### Crystals of space group P6_3/mcm: density and volume per atom

Listed are 14 crystals of space group P6_3/mcm together with their density and volume per atom. The numbers come from calculations with PBE, run in VASP. Unlike the other columns, the mean atomic mass comes from the formula alone and needs no calculation.

| crystal | density (g/cm³) | volume per atom (Å³) | mean atomic mass (u) |
|---|---|---|---|
| B3C | 2.85 | 6.48 | 11.1 |
| C3N | 2.19 | 9.47 | 12.5 |
| GaH3 | 2.83 | 10.66 | 18.2 |
| CoH3 | 2.06 | 12.46 | 15.5 |
| Al3N | 2.94 | 13.39 | 23.7 |
| TaP3 | 6.77 | 16.79 | 68.5 |
| Mg3H | 1.78 | 17.24 | 18.5 |
| PrRh3H | 7.97 | 18.78 | 90.1 |
| Cd3O | 7.60 | 19.30 | 88.3 |
| Ge | 5.97 | 20.20 | 72.6 |
| SrLi3 | 1.57 | 28.58 | 27.1 |
| Mg3Cd2Te3 | 4.38 | 32.29 | 85.1 |
| ZrBr3 | 4.03 | 34.09 | 82.7 |
| BaNa3 | 1.87 | 45.89 | 51.6 |

The largest volume per atom in the table belongs to BaNa3, at 45.89 Å³. At the other end, B3C has the smallest volume per atom, at 6.48 Å³. Looking down the table, you will see that a larger volume per atom mostly comes with a higher mean atomic mass, although not in every case. PrRh3H runs against this trend. Its mean atomic mass is higher than that of BaNa3 (90.1 u against 51.6 u), yet its volume per atom is smaller (18.78 Å³ against 45.89 Å³).